# Calculated values: volume per atom and density of crystals of space group P4/mmm

For 18 crystals of space group P4/mmm, the table gives the volume per atom and density as calculated with MACE-MPA-0 in MACE 0.3.16.

```
crystal    volume per atom (Å³)  density (g/cm³)
LiMg6FeO8                 9.747             3.58
HfTiN2                   10.764             9.81
MnAlNi6                  11.359             7.93
MnAl2Ni3                 12.231             6.45
NaTiNb2O6                12.872             4.55
Sr2NbFeO6                13.220             5.28
RbKSb2O6                 13.361             5.77
KInSn2O6                 13.489             6.00
Mg2ZrHfO6                13.778             4.99
Ba2TiTaO6                13.815             7.21
Na2Hf2O5                 14.488             6.15
KLaMg2O4                 15.368             3.92
InPt5P                   16.075            16.55
KCu4S3                   17.876             4.52
Sc2AlCu                  18.199             4.12
HfAl                     18.646             9.15
ZnPbSe2                  25.039             7.14
RbKCd2Cl6                29.453             3.17
```

For these crystals, volume per atom and density are not clearly related. Density is the mean atomic mass divided by the volume per atom. With mass in u and volume in Å³, multiplying by 1.6605 gives g/cm³. The mean volume per atom is 13.349 Å³ for the 9 crystals that contain oxygen and 17.738 Å³ for the others.